## Defect formation energy and maximum shift of a host atom of point defects in crystals that contain iron: calculated values

For each of 17 point defects in crystals that contain iron, the defect formation energy and maximum shift of a host atom were calculated with PET-OMat-S using UPET and are given in the table below.

| crystal | crystal structure | defect | defect formation energy (eV) | max. shift of a host atom (Å) |
|---|---|---|---|---|
| Zr6Al2Fe | P-62m | Al-on-Zr antisite (14-fold site), cell of 27 atoms | −0.23 | 0.039 |
| FeNiB2 | C2/m | Fe-on-Ni antisite, cell of 24 atoms | −0.31 | 0.043 |
| CaFe2AsP | I4mm | P-on-As antisite, cell of 25 atoms | −0.80 | 0.046 |
| FeCo2Ni4Pt | P-4m2 | Pt vacancy, cell of 31 atoms | 2.04 | 0.063 |
| NbFeSb | half-Heusler | Sb vacancy, cell of 23 atoms | 4.95 | 0.066 |
| FeCoNiPt | P4/mmm | Pt-on-Fe antisite, cell of 32 atoms | 0.35 | 0.068 |
| Fe3P | I-4 | Fe vacancy (next to 10 Fe and 4 P), cell of 31 atoms | 0.99 | 0.081 |
| Mn3Fe3Ge2 | Amm2 | C interstitial, cell of 33 atoms | −0.02 | 0.112 |
| FeP2 | Pnnm | P-on-Fe antisite, cell of 24 atoms | 1.72 | 0.139 |
| Fe2Ni | Immm | N interstitial, cell of 28 atoms | −0.08 | 0.173 |
| FeSe2 | Pnnm | Fe interstitial, cell of 25 atoms | 1.51 | 0.180 |
| Fe3Sn | Fm-3m | Fe vacancy (next to 4 Fe and 4 Sn), cell of 31 atoms | 0.15 | 0.219 |
| V2FePd | P4/mmm | V-on-Fe antisite, cell of 32 atoms | 0.50 | 0.230 |
| LaFe4P12 | Im-3 | P vacancy, cell of 33 atoms | 3.25 | 0.282 |
| Rb4FeSbCl12 | P4/mmm | Sb interstitial, cell of 37 atoms | −1.43 | 0.850 |
| Fe | fcc | Fe interstitial, cell of 28 atoms | 5.04 | 0.939 |
| FePTe3 | – | P vacancy, sheet, cell of 29 atoms | −0.34 | 1.044 |

Of all entries, the P vacancy in FePTe3 has the largest maximum shift of a host atom (1.044 Å). The smallest belongs to the Al-on-Zr antisite in Zr6Al2Fe (0.039 Å). The defect formation energy does not follow the maximum shift of a host atom in any clear way here.

The energies given are for neutral defects. Atoms added or removed are exchanged with the pure elements.